The table below lists the lattice parameter c and mean nearest-neighbour distance of 12 crystals of space group I-42m that contain tellurium, calculated with PBE in CP2K.

```
crystal     c (Å)  mean nearest-neighbour distance (Å)
Li3SbTe4    12.35                                2.735
CdCu2PbTe4  12.76                                2.699
ZnCu2SiTe4  12.10                                2.612
Li3PTe4     11.48                                2.609
CdCu2SnTe4  12.59                                2.683
TiCdCu2Te4  12.34                                2.660
Cu2HgSiTe4  12.03                                2.637
Mg4TeSe2S   12.10                                2.571
CdCu2SiTe4  12.06                                2.635
Li3BiTe4    12.49                                2.745
Li3AsTe4    11.76                                2.677
Zn4TeSeS2   11.41                                2.444
```

The lattice parameter c is largest for CdCu2PbTe4 and smallest for Zn4TeSeS2, with values of 12.76 Å and 11.41 Å. In general, the lattice parameter c tends to be larger where the mean nearest-neighbour distance is larger, though not in every case.

For Li3AsTe4 (mean nearest-neighbour distance 2.677 Å, lattice parameter c 11.76 Å) and ZnCu2SiTe4 (mean nearest-neighbour distance 2.612 Å, lattice parameter c 12.10 Å), the tendency fails: the larger mean nearest-neighbour distance belongs to Li3AsTe4, yet its lattice parameter c is smaller. For Li3PTe4 11.48 Å, Li3AsTe4 11.76 Å, Li3SbTe4 12.35 Å, Li3BiTe4 12.49 Å, where a single element moves down its group, the lattice parameter c rises from each crystal to the next.